Listed here are 9 germanium vacancies together with their defect formation energy, outward shift of the neighbours and maximum shift of a host atom, each calculated with PET-MAD-S 1.6 in UPET 0.3.1.

```
crystal,crystal structure,defect,defect formation energy (eV),mean outward shift of neighbours (Å),max. shift of a host atom (Å)
Si2GeC,P-4m2,"Ge vacancy, cell of 31 atoms",0.19,-0.339,0.451
Si4Ge5Sn,I-4m2,"Ge vacancy (site 1 of 3), cell of 29 atoms",1.48,-0.641,2.412
Sr2Cu2SiGe,Pmm2,"Ge vacancy, cell of 23 atoms",1.69,0.296,0.319
Ge5Sn3,R3m,"Ge vacancy (site 4 of 5), cell of 31 atoms",2.16,-0.517,1.892
Ge,P6_3/mmc,"Ge vacancy (site 1 of 2), cell of 31 atoms",2.48,-0.317,0.393
Ge7Sn,P3m1,"Ge vacancy (site 1 of 7), cell of 31 atoms",2.60,-0.309,0.405
Si3Ge7,R3m,"Ge vacancy (site 7 of 7), cell of 29 atoms",2.67,-0.354,0.387
LaTiGe2,Cmcm,"Ge vacancy (5-fold site), cell of 31 atoms",3.02,-0.020,0.057
SiGe3,Cm,"Ge vacancy (site 3 of 9), cell of 35 atoms",3.17,-0.349,0.587
```

The Ge vacancy in Sr2Cu2SiGe shows the largest outward shift of the neighbours, 0.296 Å, whereas the Ge vacancy in Si4Ge5Sn shows the smallest, -0.641 Å. There is a general tendency for the outward shift of the neighbours to be smaller in crystals whose maximum shift of a host atom is larger. The Ge vacancy in Si2GeC and the Ge vacancy in Si3Ge7 run against this tendency. The Ge vacancy in Si2GeC has the larger maximum shift of a host atom of the two (0.451 Å against 0.387 Å), yet its outward shift of the neighbours is larger (-0.339 Å against -0.354 Å). The 3 crystals that contain tin have a mean outward shift of the neighbours of -0.489 Å, the remaining ones a mean of -0.180 Å. All defects are taken as neutral. Their energies are given for exchange of atoms with the pure elements.